Calculated with PBEsol in GPAW, the median optical transition energy and band gap of 10 crystals of three elements are summarized in the following table.

```
crystal	structure	median optical transition energy (eV)	band gap (eV)
GaCuSe2	I-42d	3.0	0.1
BeGeP2	I-42d	4.5	0.7
Bi2TeO6	Cmce	6.4	1.3
Mg3ZnS4	P-43m	6.6	2.9
NbTlF8	Amm2	7.7	1.8
SrSnO3	Imma	8.4	1.9
NaCdF3	cubic perovskite	10.6	2.4
KCdF3	cubic perovskite	12.4	2.9
CsCdF3	cubic perovskite	12.6	3.2
RbCdF3	cubic perovskite	13.1	3.0
```

Crystals with a larger band gap tend to have a higher median optical transition energy as well. Exceptions do occur. Mg3ZnS4 has a larger band gap than SrSnO3 (2.9 eV against 1.9 eV), yet its median optical transition energy is lower (6.6 eV against 8.4 eV).